### Crystals of 5 elements: effective hole mass and minimum direct gap

Each row of the table is one of 6 crystals of 5 elements, and the columns give the effective hole mass and minimum direct gap. These numbers were not measured but calculated, with RPBE in GPAW. The crystal structures used here were relaxed beforehand with a different method, PBEsol.

```
crystal              hole mass (mₑ)  minimum direct gap (eV)
Mg4Hf2SiGeN8 (P1)              2.62                    3.013
Al5Ga2InAs6P2 (Pm)             0.33                    1.370
ScAlGa4In2Se12 (P1)            0.82                    0.932
Mg2Pb4TeSe4S (Amm2)            0.19                    0.780
Al5Ga2InSb2As6 (Pm)            0.30                    0.736
Ge2Pb4TeSe4S (Amm2)            0.19                    0.602
```

There is a tendency in the table: where the effective hole mass is larger, the minimum direct gap is usually larger as well. It is a tendency, not a strict law, so some crystals may not follow it. ScAlGa4In2Se12 does not follow this pattern. Its effective hole mass of 0.82 mₑ is larger than the 0.33 mₑ of Al5Ga2InAs6P2, yet its minimum direct gap, 0.932 eV, is smaller than that of Al5Ga2InAs6P2 (1.370 eV).